# Calculated formation energy, mean nearest-neighbour distance and minimum optical phonon frequency of crystals that contain hafnium

The table below lists the calculated formation energy, mean nearest-neighbour distance and minimum optical phonon frequency of 10 crystals that contain hafnium. All values were obtained with MACE-MPA-0 in MACE.

```
crystal     structure  formation energy (eV/atom)  mean nearest-neighbour distance (Å)  min. optical phonon at Γ (cm⁻¹)
SrCaHfNbO6        I-4                       -3.18                                2.160                          -113.72
Ca2ZrHfO6         R3m                       -3.37                                2.099                          -199.54
Hf2TaAlO8         I-4                       -3.37                                1.908                            59.98
HfCd2SnO6          R3                       -2.12                                2.106                            53.19
Hf2Ta3C5       I4/mmm                       -0.82                                2.241                            94.92
HfGe2SnO6      P4/mmm                       -1.73                                2.180                          -240.53
Hf3TiGe4         Cmmm                       -0.55                                2.649                            67.48
Sc3HfN4         Pm-3m                       -2.00                                2.252                           161.06
HfPtSi2        Pmn2_1                       -0.60                                2.585                            53.37
HfTiO4          I-4m2                       -3.46                                2.003                          -144.55
```

Among these crystals, Hf3TiGe4 has the largest mean nearest-neighbour distance at 2.649 Å, while Hf2TaAlO8 has the smallest at 1.908 Å. There is a broad tendency for the mean nearest-neighbour distance to be larger in crystals whose formation energy is higher. An exception is Hf2TaAlO8: its formation energy is higher than that of HfTiO4 (-3.37 eV/atom against -3.46 eV/atom), yet its mean nearest-neighbour distance is smaller (1.908 Å against 2.003 Å).

As is customary, imaginary phonon frequencies are reported here as negative values, and a structure that shows one is not stable in the form considered.